Calculated values of formation energy, volume per atom and density for 21 crystals that contain sulfur are collected in the table. The calculations used MACE-MPA-0 in MACE.

```
crystal	structure	formation energy (eV/atom)	volume per atom (Å³)	density (g/cm³)
Li4CS6O	P31m	-0.4713	16.748	2.1
ScInAu2S4	P222_1	-0.6319	25.462	5.6
HfTiS4	I-4m2	-1.2766	21.896	4.5
Pb2Sb2Te3S2	Cm	-0.2429	33.754	6.0
Hf2TeSO2	P2_1	-2.3117	16.770	9.1
Ba2SO	Pmma	-2.1836	26.974	5.0
Cd3Se2S	Cmc2_1	-0.6375	28.891	5.1
Y2GaInS6	P-6m2	-1.2478	24.084	3.8
Cd5SeS4	Cm	-0.6419	27.031	4.7
Zn2SeS	Pmc2_1	-0.7611	22.009	4.6
Cu2SiS3	Cc	-0.4480	17.765	3.9
AlGa3S6	R3	-0.6072	18.545	3.8
Zr2HfSiS8	P-4m2	-0.9786	20.549	4.3
SnS2	Pbcn	-0.1929	22.889	4.4
Ba2Ge2SO5	Pmm2	-1.9008	16.204	5.5
LiInS2	R-3m	-0.8880	19.017	4.1
Co4NiCuS8	F-43m	-0.4267	14.924	4.9
Mg2Cd2SeS3	Amm2	-1.0020	25.647	3.6
MnCoNiS4	Imma	-0.5409	15.309	4.7
NaNdSO	P4/nmm	-2.2476	19.116	4.7
Cd4HgS5	I-4m2	-0.5433	26.482	5.1
```

- Of the crystals in the table, SnS2 has the highest formation energy, -0.1929 eV/atom, and Hf2TeSO2 the lowest formation energy, -2.3117 eV/atom.
- No clear link between the density and the formation energy can be seen here.
- The density hardly separates Ba2SO (5.0 g/cm³) from Cd3Se2S (5.1 g/cm³). Their formation energy, however, does: -2.1836 eV/atom for Ba2SO and -0.6375 eV/atom for Cd3Se2S.
- The 5 crystals that contain oxygen have a mean formation energy of -1.8230 eV/atom, the others one of -0.6917 eV/atom.